The table below gathers 8 crystals of space group R-3m and gives their density of states near the Fermi level, lattice parameter a and Fermi velocity, all calculated with rSCAN in GPAW.

\begin{tabular}{lrrr}
\hline
crystal & DOS within 0.2 eV of the Fermi level (states/eV per atom) & a (Å) & mean Fermi velocity (×10⁵ m/s) \\
\hline
HfTaC2 & 0.26 & 3.2070 & 7.9 \\
TiTaC2 & 0.28 & 3.1115 & 7.1 \\
AlGa & 0.38 & 2.9358 & 15.1 \\
TaVC2 & 0.40 & 3.0679 & 5.0 \\
AuPt & 0.53 & 2.8394 & 7.0 \\
IrRu & 0.88 & 2.6902 & 7.2 \\
RuMo & 0.98 & 2.7410 & 5.8 \\
NiRu & 1.19 & 2.5977 & 4.1 \\
\hline
\end{tabular}

Broadly speaking, a higher density of states near the Fermi level goes hand in hand with a lower Fermi velocity in this table. IrRu and TaVC2 go against the tendency: IrRu has the higher density of states near the Fermi level of the two (0.88 states/eV per atom against 0.40 states/eV per atom), while its Fermi velocity is higher (7.2 ×10⁵ m/s against 5.0 ×10⁵ m/s). The highest Fermi velocity in the table belongs to AlGa, at 15.1 ×10⁵ m/s, while NiRu sits at the other end with 4.1 ×10⁵ m/s.